# Tabulated elastic constant C44, bulk modulus and formation energy of crystals that contain oxygen

This memo reports the elastic constant C44, bulk modulus and formation energy of 18 crystals that contain oxygen. All values were calculated with SevenNet-l3i5 using SevenNet 0.13.0.

```
crystal                    C44 (GPa)  bulk modulus (GPa)  formation energy (eV/atom)
Ag8OF3 (P-3m1)                    20               84.26                     -0.5524
Hf4H7O (P-43m)                     2              175.26                     -0.7261
GeSnO3 (cubic perovskite)         52              172.81                     -0.9206
Zn2In2CdO6 (R3m)                  33              125.76                     -1.3637
MgPbSb4O12 (P-31m)                39               99.43                     -1.5700
Na2BeO2 (I4/mmm)                  12               47.56                     -1.7985
TaNbAg2O6 (R-3)                   59              167.44                     -1.8712
Ba3TaPb2O9 (P4/mmm)               53              106.33                     -2.1728
Al4CdSnO8 (F-43m)                 32              166.30                     -2.3405
Ta2CdO6 (P4_2/mnm)                53              184.41                     -2.4627
ZrHfGe2O8 (I-4)                   67              212.00                     -2.5473
Hf2SiGeO8 (I-4)                   73              225.43                     -2.8495
BaAlGaO3F2 (P-62c)                56               87.31                     -2.8979
LiLaTi2O6 (P4/mmm)                67              178.11                     -3.0085
Sr3Ti2NbO9 (P4/mmm)               74              159.56                     -3.0210
SrTiO3 (cubic perovskite)         99              165.46                     -3.1439
Sc3TiO6 (P-62m)                   29              109.88                     -3.2258
Ba2ZrHfO6 (P4/mmm)                84              152.93                     -3.3062
```

A tendency is apparent: where the formation energy is higher, the elastic constant C44 is usually lower. This does not hold for TaNbAg2O6 and Sc3TiO6. The formation energy is -1.8712 eV/atom for TaNbAg2O6 and -3.2258 eV/atom for Sc3TiO6, whereas the elastic constant C44 is 59 GPa for TaNbAg2O6 and 29 GPa for Sc3TiO6, so that the elastic constant C44 of TaNbAg2O6 is higher. The highest elastic constant C44 in the table belongs to SrTiO3 (99 GPa). The lowest belongs to Hf4H7O (2 GPa).